The table below lists the net spin moment per atom, degree of spin polarisation near the Fermi level and formation energy of 8 crystals of three elements. I calculated all values with PBEsol in GPAW.

```
crystal,net moment per atom (μB),degree of spin polarisation (%),formation energy (eV/atom)
Fe4Co3Ni (Cmmm),2.1,71,0.0061
FeCoNi (I4mm),1.6,66,0.0056
CoPdB (Fmmm),0.3,46,-0.0470
InCoAu2 (P3m1),0.4,64,0.1943
Al2CoNi3 (P4mm),0.1,37,-0.3682
ScVSn2 (Pmn2_1),0.3,13,-0.1844
FeNi2Si (Heusler),0.7,46,-0.3211
MnWO4 (Cmmm),0.7,32,-1.8989
```

I find the highest formation energy for InCoAu2 (0.1943 eV/atom) and the lowest for MnWO4 (-1.8989 eV/atom). In most cases, the crystal with the higher degree of spin polarisation near the Fermi level also has the higher formation energy. I note an exception in Al2CoNi3 and ScVSn2: Al2CoNi3 has the higher degree of spin polarisation near the Fermi level (37 %, against 13 % for ScVSn2), while its formation energy of -0.3682 eV/atom is lower than the -0.1844 eV/atom of ScVSn2. I average the formation energy separately: -0.0418 eV/atom for the 5 crystals that contain cobalt, and -0.8015 eV/atom for the rest.